### Comparing volume per atom and minimum direct gap across crystals of space group I-42m that contain selenium

I calculated the volume per atom and minimum direct gap of 9 crystals of space group I-42m that contain selenium with PBEsol. The program used was GPAW 26.7.0. The results are collected in the table. The mean atomic mass depends only on the chemical formula. It is therefore not a calculated property.

```
crystal     mean atomic mass (u)  volume per atom (Å³)  minimum direct gap (eV)
MgGa2Se4                    68.5                24.829                     1.12
K2GaInSe4                   72.3                26.572                     1.98
Al4SeCN2                    28.4                13.213                     0.38
Zn4Te3Se                    90.4                26.353                     1.16
Zr3HfSe8                    90.3                23.298                     0.64
HfZnCu2Se4                  85.9                22.469                     0.94
ZrZnCu2Se4                  74.9                22.553                     0.78
TaCu3Se4                    85.9                21.337                     0.56
In2CdSe4                    94.0                27.802                     0.68
```

Among these crystals, the minimum direct gap is largest for K2GaInSe4, with 1.98 eV. It is smallest for Al4SeCN2, with 0.38 eV. Most crystals with a larger minimum direct gap also show a larger volume per atom. This does not have to hold for every pair. Comparing MgGa2Se4 and In2CdSe4 shows an exception. The minimum direct gap is larger for MgGa2Se4 (1.12 eV) than for In2CdSe4 (0.68 eV). The volume per atom, however, is smaller for MgGa2Se4 (24.829 Å³) than for In2CdSe4 (27.802 Å³).